Calculated outward shift of the neighbours, maximum shift of a host atom, maximum gap near the Fermi level and defect formation energy of oxygen vacancies

The following table holds calculated outward shift of the neighbours, maximum shift of a host atom, maximum gap near the Fermi level and defect formation energy for 13 oxygen vacancies. The calculations used r2SCAN+D3(BJ)-ATM and were run in the unnamed code.

\begin{tabular}{lrrrrrr}
\hline
crystal & crystal structure & defect & mean outward shift of neighbours (Å) & max. shift of a host atom (Å) & max. gap near the Fermi level (eV) & defect formation energy (eV) \\
\hline
Mg2ZnO3 & P-3m1 & O vacancy (next to 6 Mg), cell of 23 atoms & 0.01 & 0.0 & 1.6 & 7.440 \\
ScAl3O6 & R3 & O vacancy (site 2 of 2), cell of 39 atoms & -0.05 & 0.1 & 2.9 & 7.266 \\
Al3GaO6 & Cm & O vacancy (site 2 of 6), cell of 39 atoms & -0.06 & 0.1 & 3.6 & 6.870 \\
La2LuScO6 & Pm & O vacancy (site 4 of 6), cell of 29 atoms & 0.12 & 0.1 & 2.9 & 6.771 \\
ScAlIn2O6 & P-6m2 & O vacancy (next to 3 Al), cell of 39 atoms & 0.05 & 0.0 & 1.6 & 6.629 \\
Ca2VO3 & C2/m & O vacancy (next to 3 Ca and 3 V), cell of 47 atoms & 0.00 & 0.1 & 1.4 & 6.465 \\
ThSO & P4/nmm & O vacancy, cell of 23 atoms & 0.05 & 0.0 & 1.2 & 6.406 \\
ScZnAlO4 & R3m & O vacancy (next to 3 Sc and 1 Zn), −3\% biaxial strain in the (0001) plane, cell of 27 atoms & -0.09 & 0.4 & 2.5 & 6.007 \\
Sc2GaInO6 & Cm & O vacancy (next to 2 Ga), cell of 29 atoms & -0.35 & 0.4 & 3.0 & 5.376 \\
Ba2CuO2F & R-3m & O vacancy, cell of 41 atoms & -0.11 & 0.2 & 1.4 & 5.173 \\
AlGa2InO6 & R3 & O vacancy (site 1 of 2), cell of 39 atoms & -0.09 & 0.5 & 2.6 & 4.609 \\
In2O3 & R-3c & O vacancy, cell of 39 atoms & -0.05 & 0.2 & 1.4 & 4.275 \\
GeO2 & P3\_221 & O vacancy, cell of 26 atoms & -0.26 & 0.3 & 4.2 & 3.415 \\
\hline
\end{tabular}

- The maximum shift of a host atom and the outward shift of the neighbours mostly move in opposite directions: crystals with a larger maximum shift of a host atom usually show a smaller outward shift of the neighbours.
- The O vacancy in La2LuScO6 and the O vacancy in Mg2ZnO3 go against this tendency: the O vacancy in La2LuScO6 has the larger maximum shift of a host atom of the two (0.1 Å against 0.0 Å), yet its outward shift of the neighbours, 0.12 Å, is larger than that of the O vacancy in Mg2ZnO3, 0.01 Å.
- The tendency also fails for the O vacancy in AlGa2InO6 and the O vacancy in GeO2. Of the two, the O vacancy in AlGa2InO6 has the larger maximum shift of a host atom, at 0.5 Å against 0.3 Å, while its outward shift of the neighbours (-0.09 Å) is larger than that of the O vacancy in GeO2 (-0.26 Å).
- With 0.12 Å, the O vacancy in La2LuScO6 has the largest outward shift of the neighbours of all, while the outward shift of the neighbours of the O vacancy in Sc2GaInO6, -0.35 Å, is the smallest in the table.
- A mean outward shift of the neighbours of -0.17 Å is found for the 3 crystals that contain gallium, compared with -0.03 Å for the rest.

Each defect is neutral, and its energy is stated for exchange of atoms with the pure elements.